Table of calculated ionisation energy, electron affinity and minimum direct gap for films with (100) faces

The table below lists the ionisation energy, electron affinity and minimum direct gap of 10 films with (100) faces, calculated at the LDA level with SIESTA. The crystal structures used in these calculations had previously been relaxed at the PBE level.

```
crystal        crystal structure             film  ionisation energy (eV)  electron affinity (eV)  minimum direct gap (eV)
MgGeN2(100)               Pna2_1            8.3 Å                    4.96                     3.7                    1.291
TiWO5(100)                Pmn2_1            7.6 Å                    7.13                     5.1                    2.201
Zn4CdS5(100)               I-4m2            5.9 Å                    6.07                     3.9                    2.125
In2O3(100)                  C2/m            6.4 Å                    6.75                     5.9                    0.897
HfO2(100)                 Pca2_1           10.6 Å                    7.25                     3.3                    3.928
Si2Sn(100)                 I-4m2  8.3 Å, H-capped                    4.57                     3.8                    0.779
Y2ScInN4(100)             I4/mmm            4.8 Å                    3.41                     3.0                    0.454
CaZrO3(100)                 Pnma            8.7 Å                    6.12                     2.5                    3.736
Al2GaAs3(100)               Imm2           10.2 Å                    5.28                     4.5                    1.217
Zn4CdSe5(100)              I-4m2            6.2 Å                    5.75                     4.0                    1.771
```

The minimum direct gap and the ionisation energy tend to increase together, so that crystals whose minimum direct gap is larger mostly show a higher ionisation energy. For Zn4CdSe5(100) and In2O3(100) the tendency does not hold. With 1.771 eV, the minimum direct gap of Zn4CdSe5(100) is larger than the 0.897 eV of In2O3(100), yet its ionisation energy, 5.75 eV, is lower than 6.75 eV.